## Calculated densities of states near the Fermi level for crystals of three elements

For 12 crystals of three elements, the table gives the densities of states near the Fermi level as calculated with AM05. The calculations were run in SIESTA 5.4.2. These values were computed on structures that had already been relaxed with r2SCAN. Unlike the other columns, the mean atomic mass was not calculated but taken from the formula.

```
crystal,DOS within 0.2 eV of the Fermi level (states/eV per atom),mean atomic mass (u)
ZrTi4N5 (R-3m),0.41,35.27
Ti4NbN5 (R-3m),0.43,35.44
TiSbO3 (R3m),0.70,43.52
Ti2GaC (P6_3/mmc),0.34,44.37
LaTiO3 (cubic perovskite),0.41,46.95
SrCaN (P2/m),0.28,47.24
SrAgO2 (P4/mmm),0.16,56.87
TiCo6Mo (P-6m2),0.97,62.18
Ta3VC4 (Pm-3m),0.44,80.23
ZrWSi (P-62m),0.98,101.05
Ni3Au3Sn2 (R-3m),0.48,125.55
Au3Pd3Sn2 (R-3m),0.37,143.45
```

The mean atomic mass does not follow the density of states near the Fermi level in any obvious pattern here. The lowest density of states near the Fermi level belongs to SrAgO2, at 0.16 states/eV per atom. The highest belongs to ZrWSi, at 0.98 states/eV per atom.